### Crystals that contain iron: computed maximum atomic spin moments

Using FLEUR MaX-R8.1 with PBE, the maximum atomic spin moments were calculated for 13 crystals that contain iron, and the table below gives the values. As for the mean atomic mass, it follows from the formula rather than from the calculations.

```
crystal      structure  max. spin moment of an atom (μB)  mean atomic mass (u)
FeCo2Ge        Heusler                              2.87                  61.6
FeNi2             Cmcm                              2.78                  57.7
FeCu3       Cu3Au type                              2.69                  61.6
FeCo6Pt7        P4/mmm                              2.99                 126.8
FePd            P4/mmm                              3.01                  81.1
FeCo3            Fm-3m                              2.69                  58.2
FeCoNiPd          Pmmm                              2.95                  70.0
Fe2Co3Cu3         P4mm                              2.73                  59.9
FeNi3             Pmmm                              2.77                  58.0
FeNi              C2/m                              2.65                  57.3
Fe7Co4Ni3       P4/mmm                              2.79                  57.3
Fe5Pt            P-3m1                              2.82                  79.1
Fe2Ni2PdPt        P2/m                              2.92                  88.4
```

With 3.01 μB, FePd shows the largest maximum atomic spin moment of the set, whereas FeNi, at 2.65 μB, shows the smallest maximum atomic spin moment. On the whole, a higher mean atomic mass goes with a larger maximum atomic spin moment in this table. Against this trend, FeCu3 has a higher mean atomic mass than Fe7Co4Ni3 (61.6 u and 57.3 u), but a maximum atomic spin moment that is smaller, 2.69 μB as opposed to 2.79 μB. A mean maximum atomic spin moment of 2.96 μB is found for the 3 crystals that contain palladium, compared with 2.78 μB for the others.